Here we give the band gaps for 14 crystals that contain zinc. These are calculated values, obtained with LDA in SIESTA. All calculations start from structures previously relaxed with PBEsol. The mean atomic mass column needs no calculation, since it is fixed by the formula of each crystal.

| crystal | structure | band gap (eV) | mean atomic mass (u) |
|---|---|---|---|
| Zn3P2O8 | P2_1/c | 3.86 | 29.7 |
| MgZn2CdSi2O8 | C2 | 2.63 | 32.3 |
| MgZn3Ge4O12 | C2 | 2.16 | 35.1 |
| Zn5NiO6 | P3m1 | 0.00 | 40.1 |
| NaZnAs | P4/nmm | 0.35 | 54.4 |
| MgZnCd2S4 | P3m1 | 1.66 | 55.3 |
| ZrZnCu2Se4 | I-42m | 0.81 | 74.9 |
| ZnCdSe2 | Cm | 0.81 | 83.9 |
| ZrZnAg2Se4 | I-42m | 0.90 | 86.0 |
| ZnTe | P6_3mc | 1.31 | 96.5 |
| ZnPb2N2 | I4/mmm | 0.00 | 101.6 |
| MnZnCdTe3 | Imm2 | 0.23 | 102.6 |
| Zn3Pt2 | P6_3/mmc | 0.00 | 117.3 |
| Zn2CdHgTe4 | P3m1 | 0.32 | 119.3 |

Mean band gap: 2.16 eV for the 4 crystals that contain oxygen, 0.64 eV for all others. Where the mean atomic mass is higher, the band gap is usually smaller. Compare ZnTe and Zn5NiO6. The mean atomic mass of ZnTe (96.5 u) is higher than that of Zn5NiO6 (40.1 u), but the band gap of ZnTe (1.31 eV) is larger than that of Zn5NiO6 (0.00 eV).